For 12 films with (100) faces I ran PBEsol calculations in GPAW 26.7.0. The table shows the resulting density of states near the Fermi level, work function and surface energy.

| crystal | crystal structure | film | DOS within 0.2 eV of the Fermi level (states/eV per atom) | work function (eV) | surface energy (J/m²) |
|---|---|---|---|---|---|
| SrCuPbO3(100) | Imm2 | 5.3 Å | 0.288 | 3.0 | 1.05 |
| BaFe2As2(100) | I4/mmm | 7.8 Å | 0.789 | 3.5 | 1.14 |
| NiCuAgSn(100) | Pmn2_1 | 8.7 Å | 0.473 | 4.6 | 1.15 |
| LiZr(100) | P4/nmm | 6.0 Å | 1.167 | 3.1 | 1.23 |
| Al3Cu2Ir(100) | Cmmm | 6.3 Å | 0.328 | 4.7 | 1.41 |
| TaWO4(100) | Cmmm | 14.0 Å | 0.467 | 4.5 | 1.47 |
| TiSiGe(100) | C2/c | 6.4 Å | 0.644 | 4.3 | 1.84 |
| Zr2InCo2(100) | P4/mbm | 7.1 Å | 0.785 | 3.6 | 1.99 |
| TiMnSi2(100) | Pmn2_1 | 5.6 Å | 0.759 | 4.5 | 2.05 |
| TiNb(100) | Cmmm | 6.4 Å | 1.385 | 3.6 | 2.21 |
| Co2C(100) | Pnnm | 10.7 Å | 1.192 | 4.8 | 2.83 |
| MnFe6(100) | C2/m | 4.4 Å | 1.343 | 4.3 | 3.13 |

MnFe6(100) has the highest surface energy in the table at 3.13 J/m², and SrCuPbO3(100) has the lowest surface energy at 1.05 J/m². I see a tendency for a higher density of states near the Fermi level to come with a higher surface energy, with a few entries that don't follow it. One case that doesn't fit is BaFe2As2(100) compared with TaWO4(100). The density of states near the Fermi level of BaFe2As2(100) is 0.789 states/eV per atom and that of TaWO4(100) is 0.467 states/eV per atom, but the surface energy of BaFe2As2(100) (1.14 J/m²) is lower than the 1.47 J/m² of TaWO4(100). BaFe2As2(100) and Zr2InCo2(100) are a good example that a similar density of states near the Fermi level doesn't mean a similar surface energy. The density of states near the Fermi level values are 0.789 states/eV per atom and 0.785 states/eV per atom, the surface energy values 1.14 J/m² and 1.99 J/m². Taking only the 3 crystals that contain copper, the average surface energy is 1.20 J/m². The remaining crystals average 1.99 J/m².